Results: mean nearest-neighbour distance, lattice parameter c and band gap for crystals of space group I-42m

I ran GFN1-xTB calculations in tblite for 10 crystals of space group I-42m and collected their mean nearest-neighbour distance, lattice parameter c and band gap in the table below.

| crystal | mean nearest-neighbour distance (Å) | c (Å) | band gap (eV) |
|---|---|---|---|
| Zr3HfSe8 | 2.63 | 13.5592 | 0.5 |
| Zr3HfS8 | 2.52 | 12.8793 | 0.7 |
| Cu2HgI4 | 2.71 | 12.5421 | 2.9 |
| HfNb3S8 | 2.46 | 12.1271 | 0.0 |
| Cu2HgBr4 | 2.52 | 11.8381 | 2.5 |
| Ge7Pb | 2.53 | 11.8293 | 0.0 |
| Ge7Sn | 2.51 | 11.6821 | 0.0 |
| Si7Sn | 2.43 | 11.3356 | 0.0 |
| B4AsP3 | 1.99 | 9.2183 | 1.8 |
| SiGe2C5 | 1.74 | 8.5647 | 2.1 |

Set side by side, the band gaps and mean nearest-neighbour distances of these crystals show no clear pattern.